**Density, elastic constant C13 and bulk modulus of crystals that contain molybdenum**

Below are calculated values of the density, elastic constant C13 and bulk modulus for 20 crystals that contain molybdenum, obtained with PET-OMAD-S in UPET 0.3.1.

\begin{tabular}{lrrr}
\hline
crystal & density (g/cm³) & C13 (GPa) & bulk modulus (GPa) \\
\hline
WMoS6 (P4/mmm) & 3.9 & 37 & 95.31 \\
NaMo3O9 (P6/mmm) & 4.2 & 33 & 164.56 \\
Ti2Al5Mo (P4/mmm) & 4.4 & 86 & 121.64 \\
BaMoO4 (I4\_1/a) & 5.0 & 43 & 59.75 \\
AlMoN2 (P3m1) & 5.7 & 143 & 234.48 \\
ZrMoTe8 (P422) & 6.9 & 11 & 35.16 \\
Zr2MoN3 (P-3m1) & 8.0 & 189 & 265.67 \\
Mo2AsP (P-6m2) & 8.3 & 165 & 200.60 \\
TiNb2Mo3N6 (P3m1) & 8.4 & 208 & 321.80 \\
Nb2MoCN2 (P3m1) & 8.5 & 230 & 276.82 \\
MoB (I4\_1/amd) & 8.7 & 182 & 282.75 \\
NbMo4 (R-3m) & 9.8 & 173 & 223.78 \\
AlRh2Mo (P4/mmm) & 10.0 & 176 & 231.42 \\
CuRuMo2 (P4mm) & 10.6 & 209 & 253.51 \\
TaWMoAs3 (P3m1) & 11.7 & 168 & 190.00 \\
WMo2N3 (P-3m1) & 11.7 & 238 & 353.36 \\
ZrW2MoN4 (P3m1) & 12.2 & 209 & 323.43 \\
TaMoN2 (P-6m2) & 12.3 & 210 & 331.23 \\
WMoC (I-4m2) & 13.2 & 186 & 285.63 \\
Ta2WMoN4 (P3m1) & 14.1 & 186 & 337.90 \\
\hline
\end{tabular}

Of all the crystals listed, Ta2WMoN4 has the highest density (14.1 g/cm³) and WMoS6 the lowest (3.9 g/cm³). The bulk modulus and the density broadly rise together: a higher bulk modulus usually comes with a higher density.

A counterexample is TiNb2Mo3N6, whose bulk modulus (321.80 GPa) is higher than that of TaWMoAs3 (190.00 GPa) but whose density (8.4 g/cm³) is lower than the value for TaWMoAs3 (11.7 g/cm³). Averaged over the 3 crystals that contain tantalum, the density is 12.7 g/cm³, whereas the remaining crystals average 8.2 g/cm³.